Calculated values of the mean nearest-neighbour distance and density are presented for 11 crystals that contain tantalum. The calculations were carried out with VASP 6.6.1 at the PBEsol level. The mean atomic mass listed in the table is obtained from the composition alone and not from the calculations.

```
crystal,mean nearest-neighbour distance (Å),density (g/cm³),mean atomic mass (u)
Ta2Nb2CN3 (I4/mmm),2.1836,11.75,75.22
Ti2Ta2CN3 (Cm),2.0471,9.00,63.96
Ti2Ta2Si3Ge (Pmmm),2.5747,8.44,76.81
Ta4GaSe8 (F-43m),2.4901,8.56,109.64
Y3Ta2Al3O14 (C2),1.8576,5.17,42.43
La2LuTaO7 (Cmmm),2.1391,7.88,67.79
Sc2TaNbO8 (Cm),1.9328,5.00,40.98
TaWSi2Ge2 (P4mm),2.6623,10.72,94.37
TiTa3Co8 (P-4m2),2.4641,12.19,88.52
Zr2TiTa5Si4 (Cmm2),2.6181,10.53,103.95
TiTa4WC6 (P3m1),2.1951,13.32,85.63
```

The mean nearest-neighbour distance is largest for TaWSi2Ge2, at 2.6623 Å, and smallest for Y3Ta2Al3O14, at 1.8576 Å. In broad terms, the mean nearest-neighbour distance tends to be larger where the mean atomic mass is higher. Comparing Ta4GaSe8 with TaWSi2Ge2 illustrates a departure from the trend. With a mean atomic mass of 109.64 u against 94.37 u, Ta4GaSe8 might be expected to follow the pattern, yet its mean nearest-neighbour distance of 2.4901 Å is smaller than the 2.6623 Å found for TaWSi2Ge2.